Calculated band gaps for crystals of space group C2/m

Below, the band gaps of 10 crystals of space group C2/m are shown. These values were obtained from HSE06 calculations in VASP 6.6.1. For the structures, an earlier relaxation with PBE was used. The mean atomic mass was not calculated here. It is given by the chemical formula alone.

```
crystal   band gap (eV)  mean atomic mass (u)
NaAuBr3           0.848                    92
Pb3TeSe2          0.960                   151
Bi4PBrO4          1.003                   101
Sc4InN5           1.788                    36
Y3InN4            2.088                    55
LiPS3             2.839                    27
KPS3              2.927                    33
NaPS3             2.997                    30
AlAuC2N4          3.277                    38
YScSi2O7          6.493                    27
```

The band gap ranges from 0.848 eV for NaAuBr3 to 6.493 eV for YScSi2O7. The band gap and the mean atomic mass tend to move in opposite directions. A larger band gap is mostly found with a lower mean atomic mass. Against this tendency, the mean atomic mass of AlAuC2N4 (38 u) is higher than that of LiPS3 (27 u), although AlAuC2N4 has a larger band gap (3.277 eV against 2.839 eV).